For 8 crystals of space group C2/m, the volume per atom and density were calculated with PBEsol, using GPAW. The results are gathered in the table below. We should keep in mind that the mean atomic mass is taken from the formula. It is not a calculated result.

| crystal | volume per atom (Å³) | mean atomic mass (u) | density (g/cm³) |
|---|---|---|---|
| Ge3Sn | 25.7 | 84.15 | 5.4 |
| Ba2Ni5Ge4 | 18.6 | 78.06 | 7.0 |
| Li4AlIn2As | 17.5 | 44.91 | 4.3 |
| ReGe2 | 15.8 | 110.49 | 11.6 |
| CrAl8Mo | 14.8 | 36.38 | 4.1 |
| ScInCu2O4 | 13.2 | 43.86 | 5.5 |
| Mo6C5 | 11.0 | 57.80 | 8.7 |
| V2H | 9.4 | 34.30 | 6.1 |

There is a tendency in the table for the mean atomic mass to be higher where the volume per atom is larger. An exception is Ba2Ni5Ge4. Its volume per atom (18.6 Å³) is larger than that of ReGe2 (15.8 Å³), while its mean atomic mass (78.06 u) is lower than that of ReGe2 (110.49 u). The 3 crystals that contain germanium have a mean volume per atom of 20.0 Å³, while the others average 13.2 Å³.